Table of work function and surface energy, films that contain hafnium

This table holds calculated work function and surface energy for 6 films that contain hafnium. The method was PBEsol, and the program was GPAW.

| crystal | crystal structure | film | work function (eV) | surface energy (J/m²) |
|---|---|---|---|---|
| Hf2TiC3(001) | Immm | 19.1 Å | 3.4 | 3.84 |
| Hf3Sb2S3(10-10) | P-62m | 18.7 Å | 4.4 | 1.29 |
| Hf2TiNbC4(010) | C2/m | 7.9 Å | 3.8 | 3.72 |
| Hf2P2S(11-20) | P-3m1 | 5.6 Å | 4.1 | 0.78 |
| HfCo(110) | CsCl type | 8.8 Å | 4.0 | 1.86 |
| HfSiS(100) | P4/nmm | 8.8 Å | 4.6 | 1.83 |

The work function is largest for HfSiS(100) and smallest for Hf2TiC3(001). The two values are 4.6 eV and 3.4 eV. In most cases, where the surface energy is higher, the work function is smaller. The trend fails for HfSiS(100) against Hf2P2S(11-20). Surface energy: 1.83 J/m² and 0.78 J/m². Work function: 4.6 eV and 4.1 eV. The work function of HfSiS(100) is larger despite the higher surface energy. Split the table by whether the crystals contain sulfur. The 3 that do have a mean work function of 4.4 eV. The others have 3.7 eV.